The table lists the band gap, maximum zone-centre phonon frequency without LO shift and density of 9 crystals that contain cadmium, which I calculated with SCAN in VASP.

| crystal | structure | band gap (eV) | max. phonon at Γ, no LO shift (cm⁻¹) | density (g/cm³) |
|---|---|---|---|---|
| CdS | wurtzite | 1.6 | 303 | 4.751 |
| CdS | zinc blende | 1.5 | 220 | 4.770 |
| SrCd | CsCl type | 0.0 | 76 | 5.144 |
| CdO | zinc blende | 0.0 | 335 | 6.505 |
| CdTe | wurtzite | 1.0 | 140 | 5.711 |
| CdAu3 | Cu3Au type | 0.0 | 145 | 16.565 |
| BaCd | CsCl type | 0.0 | 99 | 5.561 |
| MgCdTeS | P3m1 | 1.1 | 360 | 4.260 |
| CdTe | zinc blende | 1.0 | 138 | 5.739 |

Most crystals with a larger band gap have a lower density. One exception is CdTe (zinc blende): its band gap is larger than that of SrCd (1.0 eV against 0.0 eV), yet its density is higher (5.739 g/cm³ against 5.144 g/cm³). The highest density I found is that of CdAu3 (16.565 g/cm³). The lowest density is that of MgCdTeS (4.260 g/cm³).